**The volume per atom and formation energy of crystals of space group P6_3/mmc**

For 16 crystals of space group P6_3/mmc, the volume per atom and formation energy were calculated with SevenNet-l3i5, using SevenNet 0.13.0. The results are collected in the table that follows. The mean atomic mass in the table is not a result of the calculations. It follows directly from the chemical formula.

```json
[
  {"crystal": "CoGe", "volume per atom (Å³)": 16.5, "formation energy (eV/atom)": 0.2672, "mean atomic mass (u)": 66},
  {"crystal": "Fe2Re", "volume per atom (Å³)": 11.8, "formation energy (eV/atom)": -0.1002, "mean atomic mass (u)": 99},
  {"crystal": "GaCuSe2", "volume per atom (Å³)": 23.5, "formation energy (eV/atom)": -0.2182, "mean atomic mass (u)": 73},
  {"crystal": "CuInS2", "volume per atom (Å³)": 23.8, "formation energy (eV/atom)": -0.3855, "mean atomic mass (u)": 61},
  {"crystal": "MoN", "volume per atom (Å³)": 10.2, "formation energy (eV/atom)": -0.4181, "mean atomic mass (u)": 55},
  {"crystal": "Pt2Si", "volume per atom (Å³)": 15.2, "formation energy (eV/atom)": -0.4812, "mean atomic mass (u)": 139},
  {"crystal": "TiNi3", "volume per atom (Å³)": 11.7, "formation energy (eV/atom)": -0.5031, "mean atomic mass (u)": 56},
  {"crystal": "SrLiSn", "volume per atom (Å³)": 28.8, "formation energy (eV/atom)": -0.5461, "mean atomic mass (u)": 71},
  {"crystal": "AlInSe3", "volume per atom (Å³)": 25.1, "formation energy (eV/atom)": -0.5508, "mean atomic mass (u)": 76},
  {"crystal": "Nb2PC", "volume per atom (Å³)": 13.8, "formation energy (eV/atom)": -0.7979, "mean atomic mass (u)": 57},
  {"crystal": "KMnI3", "volume per atom (Å³)": 39.6, "formation energy (eV/atom)": -0.9557, "mean atomic mass (u)": 95},
  {"crystal": "SnO2", "volume per atom (Å³)": 29.8, "formation energy (eV/atom)": -1.2090, "mean atomic mass (u)": 50},
  {"crystal": "Ti3AlN2", "volume per atom (Å³)": 12.0, "formation energy (eV/atom)": -1.4301, "mean atomic mass (u)": 33},
  {"crystal": "GeO2", "volume per atom (Å³)": 21.3, "formation energy (eV/atom)": -1.4967, "mean atomic mass (u)": 35},
  {"crystal": "Mg2ZnO3", "volume per atom (Å³)": 11.5, "formation energy (eV/atom)": -2.2340, "mean atomic mass (u)": 27},
  {"crystal": "RbScO2", "volume per atom (Å³)": 15.1, "formation energy (eV/atom)": -2.6658, "mean atomic mass (u)": 41}
]
```

Read row by row, the table suggests that the mean atomic mass mostly follows the formation energy upward. The tendency does not hold everywhere. For MoN, the formation energy is -0.4181 eV/atom, above the -0.9557 eV/atom of KMnI3, but the mean atomic mass of MoN, 55 u, is lower than that of KMnI3, 95 u.

The formation energy ranges from -2.6658 eV/atom for RbScO2 to 0.2672 eV/atom for CoGe. Averaged over the 4 crystals that contain oxygen, the formation energy is -1.9014 eV/atom. For the remainder, the average is -0.5100 eV/atom.